**On the density of states near the Fermi level and surface energy of films with (010) faces that contain phosphorus**

The table lists density of states near the Fermi level and surface energy for 11 films with (010) faces that contain phosphorus, calculated with PBE in VASP 6.6.1.

```
crystal        crystal structure    film  DOS within 0.2 eV of the Fermi level (states/eV per atom)  surface energy (J/m²)
ZrP2(010)                   Pnma   3.5 Å                                                       0.39                   1.03
TaNbAsP(010)                Imm2   6.9 Å                                                       0.53                   2.39
Ru2AsP(010)               Pmc2_1  19.5 Å                                                       0.55                   1.87
Ni2PI(010)                    Cm   7.4 Å                                                       0.56                   0.25
MoP2(010)                 Cmc2_1   5.6 Å                                                       0.59                   1.26
MnCoP(010)                  Pnma   5.2 Å                                                       0.66                   2.10
Ta2AsP(010)                 Imm2   8.5 Å                                                       0.66                   2.55
Sr4In2PN(010)               Amm2   5.9 Å                                                       0.68                   0.65
Cs2ZrAsP(010)               Immm  10.7 Å                                                       0.90                   0.23
CoWP(010)                   Pnma   3.8 Å                                                       1.04                   2.24
CoReP(010)                  Pnma   5.7 Å                                                       1.14                   2.28
```

Of all entries, CoReP(010) has the highest density of states near the Fermi level, at 1.14 states/eV per atom, and ZrP2(010) the lowest, at 0.39 states/eV per atom. No clear link between the surface energy and the density of states near the Fermi level appears here. Crystals that contain cobalt (3 in all) average 0.95 states/eV per atom in density of states near the Fermi level, against 0.61 states/eV per atom for the remaining ones.